### Computed density, formation energy and volume per atom for crystals of space group R3m that contain arsenic

Below are 12 crystals of space group R3m that contain arsenic with their density, formation energy and volume per atom. The values come from calculations with PBE, run in VASP. The mean atomic mass was not calculated with the other values. It is taken from the formula.

\begin{tabular}{lrrrr}
\hline
crystal & mean atomic mass (u) & density (g/cm³) & formation energy (eV/atom) & volume per atom (Å³) \\
\hline
In4BAs2N3 & 66.20 & 5.80 & 0.394 & 18.9 \\
CrCuAsBr & 67.59 & 5.44 & -0.006 & 20.6 \\
Ga2AsN & 57.09 & 5.44 & -0.055 & 17.4 \\
Ga7As3PN3 & 56.13 & 5.19 & -0.094 & 18.0 \\
Al3InSb3As & 79.50 & 4.42 & -0.193 & 29.9 \\
GaIn3As4 & 89.23 & 5.26 & -0.248 & 28.2 \\
Al2Ga3Sb3As2 & 77.83 & 4.73 & -0.249 & 27.3 \\
Ga3In4As7 & 85.21 & 5.22 & -0.259 & 27.1 \\
Ga4In3As7 & 81.99 & 5.18 & -0.271 & 26.3 \\
Ga3InAs4 & 77.96 & 5.13 & -0.299 & 25.2 \\
Al3Ga4As7 & 63.16 & 4.43 & -0.402 & 23.7 \\
Mg2AsBr & 50.86 & 2.83 & -0.759 & 29.9 \\
\hline
\end{tabular}

The density is highest for In4BAs2N3 (5.80 g/cm³) and lowest for Mg2AsBr (2.83 g/cm³). Where the formation energy is higher, the density is mostly higher as well. One exception is Al3InSb3As against Ga4In3As7. Al3InSb3As has the higher formation energy (-0.193 eV/atom against -0.271 eV/atom), but its density is lower: 4.42 g/cm³ against 5.18 g/cm³. Of these crystals, 3 contain nitrogen. Their mean density is 5.48 g/cm³, against 4.74 g/cm³ for the others.

Such calculations leave open whether the crystals can be made. Some of them have not gone beyond paper.